Crystals that contain phosphorus: mean nearest-neighbour distance, Poisson's ratio and Young's modulus

What follows are the calculated mean nearest-neighbour distance, Poisson's ratio and Young's modulus of 8 crystals that contain phosphorus. The method was PET-MAD-S 1.6, and the program was UPET 0.3.1.

```
crystal            mean nearest-neighbour distance (Å)  Poisson's ratio  Young's modulus (GPa)
Ga3BP4 (P-43m)                                   2.160           0.2181                 160.88
Al3B2As2P3 (R3m)                                 2.183           0.2259                 155.70
Al2GaIn2B3P8 (Pm)                                2.175           0.2361                 151.04
AlGa2P2N (Cm)                                    2.083           0.2379                 158.83
Ta2Nb2P3N (C2)                                   2.433           0.2385                 319.46
Al5GaAs3P3 (Cm)                                  2.395           0.2516                 108.24
Li8PH2N (I-4)                                    1.989           0.2781                  45.16
GaP (WC type)                                    2.594           0.3420                  83.81
```

Crystals with a higher Poisson's ratio tend to have a lower Young's modulus. Ta2Nb2P3N and Al3B2As2P3 break the pattern. The Poisson's ratio of Ta2Nb2P3N, 0.2385, is higher than the 0.2259 of Al3B2As2P3. Even so, its Young's modulus is higher: 319.46 GPa against 155.70 GPa. At the top of the Young's modulus scale sits Ta2Nb2P3N, with 319.46 GPa. At the bottom sits Li8PH2N, with 45.16 GPa. By Poisson's ratio, Al2GaIn2B3P8 and Ta2Nb2P3N are close to twins, at 0.2361 and 0.2385. By Young's modulus, they are clearly apart, at 151.04 GPa and 319.46 GPa.